## Calculated effective hole mass, density and formation energy for crystals that contain selenium

Here you will find calculated values of the effective hole mass, density and formation energy for 13 crystals that contain selenium. The calculations were done with PBEsol in VASP 6.6.1.

| crystal | structure | hole mass (mₑ) | density (g/cm³) | formation energy (eV/atom) |
|---|---|---|---|---|
| ZnCd3Se4 | Pc | 0.177 | 5.6 | -0.576 |
| Zn2TeSe | Cm | 0.190 | 5.6 | -0.517 |
| Sr2CaSe3 | P-3m1 | 0.390 | 4.4 | -2.054 |
| Zn3CdSeS3 | Cm | 0.349 | 4.7 | -0.707 |
| Zn4CdSe5 | R3m | 0.273 | 5.4 | -0.629 |
| MgPbSeS | P-6m2 | 0.300 | 6.2 | -0.872 |
| Zn4Cd4Te7Se | P3m1 | 0.183 | 5.8 | -0.392 |
| Cd6TeSe3S2 | P31m | 0.220 | 5.5 | -0.542 |
| Na3BSe3 | C2/c | 1.408 | 3.2 | -0.767 |
| ZnCd3Te2Se2 | Pm | 0.149 | 5.7 | -0.467 |
| Na2CdSe2 | Ibam | 0.425 | 4.1 | -0.846 |
| Zn2BeSeS2 | I-4m2 | 0.370 | 4.2 | -0.809 |
| Mg4Te2SeS | R3m | 0.475 | 3.4 | -1.024 |

Crystals with a larger effective hole mass mostly have a lower density, though not in every case. MgPbSeS and ZnCd3Se4 go against this tendency. The effective hole mass of MgPbSeS (0.300 mₑ) is larger than that of ZnCd3Se4 (0.177 mₑ), yet its density (6.2 g/cm³) is higher than the density of ZnCd3Se4 (5.6 g/cm³).

The largest effective hole mass in the table belongs to Na3BSe3, at 1.408 mₑ. The smallest belongs to ZnCd3Te2Se2, at 0.149 mₑ. If the table is split into the 7 crystals that contain zinc and the rest, the mean effective hole mass is 0.242 mₑ for the first group and 0.536 mₑ for the second.